Calculations with PBEsol in GPAW 26.7.0 give the electron affinity, mean nearest-neighbour distance and minimum direct gap of the 9 films with (001) faces that contain sulfur listed below.

```
crystal         crystal structure                     film  electron affinity (eV)  mean nearest-neighbour distance (Å)  minimum direct gap (eV)
BaMoS4(001)                I4_1/a                   12.2 Å                     4.6                               2.3451                      1.1
CdS(001)                rock salt                   10.8 Å                     4.9                               2.6431                      1.6
PdSeS(001)                 P2_1/c                    5.8 Å                     4.7                               2.2676                      0.8
Na4SnS4(001)              P-42_1c                   10.4 Å                     3.8                               2.5698                      2.1
MgCdS2(001)                     –  10 Å, Cd at the surface                     4.6                               2.6159                      1.9
PdPtSe2S2(001)             P2_1/c                   11.2 Å                     4.9                               2.2802                      0.3
InS(001)                     Pnnm                    7.9 Å                     4.3                               2.5302                      1.4
TiCu4S4(001)                I-42m                   10.5 Å                     4.8                               2.2774                      1.3
Sn3S2O4(001)                    –    8 Å, S at the surface                     5.8                               2.1287                      0.8
```

There is a tendency for the minimum direct gap to be larger in crystals whose mean nearest-neighbour distance is larger. The tendency does not hold for CdS(001) and Na4SnS4(001). The mean nearest-neighbour distance of CdS(001) is larger (2.6431 Å against 2.5698 Å), but its minimum direct gap is smaller (1.6 eV against 2.1 eV). The largest minimum direct gap belongs to Na4SnS4(001) (2.1 eV), the smallest minimum direct gap to PdPtSe2S2(001) (0.3 eV). The mean nearest-neighbour distance hardly separates PdPtSe2S2(001) from TiCu4S4(001) (2.2802 Å against 2.2774 Å). Their minimum direct gaps, 0.3 eV and 1.3 eV, differ clearly.